Below are calculated density of states near the Fermi level, mean nearest-neighbour distance, formation energy and density for 8 crystals that contain silver. The method throughout is r2SCAN+rVV10, and the code is the unnamed code.

| crystal | DOS within 0.2 eV of the Fermi level (states/eV per atom) | mean nearest-neighbour distance (Å) | formation energy (eV/atom) | density (g/cm³) |
|---|---|---|---|---|
| Al3Co2Ag (P4/mmm) | 0.5 | 2.496 | -0.35 | 6.627 |
| Al3Ni2Ag (P4/mmm) | 0.3 | 2.521 | -0.46 | 6.477 |
| AlCu2AgTe4 (I-42m) | 0.6 | 2.576 | -0.19 | 5.886 |
| CoCuAgSn (Pmmm) | 0.6 | 2.635 | 0.25 | 9.954 |
| InCuAg2 (I4/mmm) | 0.3 | 2.838 | 0.02 | 9.858 |
| AgAuSn6Bi2 (C2) | 0.4 | 2.899 | 0.08 | 9.068 |
| InAg (R-3m) | 0.3 | 2.957 | 0.01 | 9.129 |
| TmInAg2 (Heusler) | 2.3 | 2.989 | -0.31 | 10.085 |

On the whole, the mean nearest-neighbour distance goes up as the density goes up. Expect some exceptions. An exception to watch for is Al3Co2Ag. Its density of 6.627 g/cm³ is above the 5.886 g/cm³ of AlCu2AgTe4, and still its mean nearest-neighbour distance (2.496 Å) is smaller than that of AlCu2AgTe4 (2.576 Å). CoCuAgSn and AgAuSn6Bi2 are another exception: CoCuAgSn has the higher density (9.954 g/cm³ against 9.068 g/cm³), yet its mean nearest-neighbour distance is smaller (2.635 Å against 2.899 Å). The highest density belongs to TmInAg2, with 10.085 g/cm³, and the lowest density to AlCu2AgTe4, with 5.886 g/cm³.